## Films with (11-20) faces: electron affinity and minimum direct gap

This table summarizes electron affinity and minimum direct gap of 11 films with (11-20) faces, as computed at the HSE06@PBE level with GPAW. Crystal structures were relaxed beforehand with PBE.

| crystal | crystal structure | film | electron affinity (eV) | minimum direct gap (eV) |
|---|---|---|---|---|
| RbKGeF6(11-20) | P3m1 | 11.7 Å | 2.11 | 7.60 |
| YBiO3(11-20) | P3m1 | 5.6 Å | 1.62 | 3.49 |
| Ag2BrCl(11-20) | R-3m | 8.1 Å | 4.36 | 2.48 |
| AlGaSbP(11-20) | R3m | 6.2 Å | 4.65 | 0.75 |
| MgSiN2(11-20) | R3m | 9.3 Å | 2.84 | 2.84 |
| Cd3TeSe2(11-20) | P3m1 | 6.7 Å | 3.93 | 2.10 |
| Ga2S3(11-20) | R-3c | 6.2 Å | 4.73 | 2.14 |
| Si5Ge(11-20) | P3m1 | 5.9 Å, H-capped | 3.07 | 2.17 |
| ZnHgS2(11-20) | P3m1 | 4.0 Å | 3.71 | 3.15 |
| MgCdTe2(11-20) | P3m1 | 4.6 Å | 3.04 | 3.25 |
| Mg3Se2S(11-20) | P3m1 | 8.3 Å | 3.15 | 3.79 |

The data show a tendency for electron affinity to be smaller where minimum direct gap is larger. Compared with MgSiN2(11-20), Mg3Se2S(11-20) has a larger minimum direct gap (3.79 eV versus 2.84 eV) and yet a larger electron affinity (3.15 eV versus 2.84 eV).